We use the unnamed code with r2SCAN to calculate the mean nearest-neighbour distance and density of 10 crystals that contain nitrogen. The table shows the results. The formula of each crystal fixes its mean atomic mass, so this column is not a result of the calculations.

```
crystal     structure  mean nearest-neighbour distance (Å)  density (g/cm³)  mean atomic mass (u)
ZrHfCN             Pm                                 2.28             9.97                 73.93
Zr8Mo4CN3       P-3m1                                 2.45             7.54                 72.98
TiTaCN           Pmm2                                 2.20             9.84                 63.71
Nb2CN              Pm                                 2.19             7.95                 52.96
Zr6C5N           C2/m                                 2.34             6.66                 51.78
TiMo2N3         P-6m2                                 2.15             7.90                 46.96
Al3GaIn2N6       P3m1                                 1.93             5.26                 38.70
Ti2NbN3         P-3m1                                 2.13             6.45                 38.44
Mg2SiSnN4          Pc                                 1.90             4.28                 31.43
Ti4CN3           Cmmm                                 2.12             5.29                 30.69
```

Of all the crystals here, Zr8Mo4CN3 shows the largest mean nearest-neighbour distance, at 2.45 Å, while Mg2SiSnN4 shows the smallest mean nearest-neighbour distance, at 1.90 Å. The mean nearest-neighbour distance and the mean atomic mass mostly rise together: a larger mean nearest-neighbour distance usually comes with a higher mean atomic mass. Compared with TiTaCN, Zr6C5N goes against the trend. It has a larger mean nearest-neighbour distance, 2.34 Å instead of 2.20 Å, and still its mean atomic mass of 51.78 u is lower than the 63.71 u of TiTaCN.